Results for crystals with the antifluorite structure: band gap, mean nearest-neighbour distance and formation energy

The table lists the band gap, mean nearest-neighbour distance and formation energy of 7 crystals with the antifluorite structure, calculated with vdW-DF-C09 in SIESTA. The mean atomic mass is not a calculated result but follows from the chemical formula.

```
crystal	band gap (eV)	mean nearest-neighbour distance (Å)	mean atomic mass (u)	formation energy (eV/atom)
Ti2Ni	0.00	2.50	51.5	0.089
Hf2Ni	0.00	2.65	138.6	0.021
Mg2Si	0.28	2.76	25.6	-0.160
Cd2Si	0.00	2.77	84.3	0.234
Na2S	2.52	2.83	26.0	-1.237
Fe2Ni	0.00	2.34	56.8	0.613
K2S	2.42	3.17	36.8	-1.318
```

Crystals with a higher formation energy tend to have a smaller mean nearest-neighbour distance. Cd2Si departs from this trend: its formation energy of 0.234 eV/atom exceeds the 0.021 eV/atom of Hf2Ni, yet its mean nearest-neighbour distance of 2.77 Å is larger than the 2.65 Å of Hf2Ni. Among these crystals, the mean nearest-neighbour distance of K2S is largest, at 3.17 Å. That of Fe2Ni is smallest, at 2.34 Å.